### Calculated maximum gap near the Fermi level and maximum atomic spin moment of point defects in crystals that contain lanthanum

The following table lists 8 point defects in crystals that contain lanthanum together with their maximum gap near the Fermi level and maximum atomic spin moment, values that were obtained from WC calculations carried out in SIESTA 5.4.2. The geometries were not relaxed anew here, but taken from an earlier relaxation with r2SCAN.

\begin{tabular}{lrrrr}
\hline
crystal & crystal structure & defect & max. gap near the Fermi level (eV) & max. spin moment of an atom (μB) \\
\hline
LaAlO3 & R-3c & Ti-doped, cell of 40 atoms & 2.53 & 0.9 \\
La2Ti2O7 & Fd-3m & V-doped, cell of 44 atoms & 1.97 & 0.9 \\
LaOF & R-3m & La vacancy, cell of 23 atoms & 4.29 & 0.7 \\
La2O3 & Ia-3 & La vacancy (site 1 of 2), cell of 39 atoms & 3.40 & 0.5 \\
LaTiNO2 & I2\_12\_12\_1 & 25\% Cl & 1.10 & 0.4 \\
LaYO3 & P3m1 & La vacancy, cell of 29 atoms & 3.98 & 0.3 \\
La2ScInO6 & P2\_1/c & Pb-doped, cell of 40 atoms & 1.76 & 0.2 \\
La2MgGeO6 & R-3 & Bi-doped, cell of 70 atoms & 1.98 & 0.2 \\
\hline
\end{tabular}

The maximum gap near the Fermi level offers little guidance as to the maximum atomic spin moment here, since the two show no clear connection across the table. A close match in maximum gap near the Fermi level does not guarantee a similar maximum atomic spin moment: V-doped La2Ti2O7 and Bi-doped La2MgGeO6, with 1.97 eV and 1.98 eV, have a maximum atomic spin moment of 0.9 μB and 0.2 μB respectively.